The following values of the effective hole mass and effective electron mass refer to 6 crystals of space group R3m and were obtained from TASK calculations performed with GPAW 26.7.0. The structural parameters on which these values rest were obtained in an earlier relaxation with HSE06. No calculation enters the mean atomic mass, which is determined by the formula of each crystal.

```
crystal   hole mass (mₑ)  electron mass (mₑ)  mean atomic mass (u)
NaAsSe2            0.702                 0.2                 63.96
LiAsSe2            0.487                 0.2                 59.95
GeTe               1.497                 0.1                100.11
ScInS2             0.341                 0.4                 55.97
YInS2              0.369                 0.6                 66.96
GePb3Te4           0.377                 0.3                150.58
```

The largest effective electron mass in the table belongs to YInS2 (0.6 mₑ), the smallest to GeTe (0.1 mₑ). In general, a larger effective electron mass goes together with a smaller effective hole mass in this set, although the relation is not strict. One departure from this pattern concerns YInS2 and ScInS2. The effective electron mass of YInS2 is larger (0.6 mₑ against 0.4 mₑ), while its effective hole mass is larger (0.369 mₑ against 0.341 mₑ).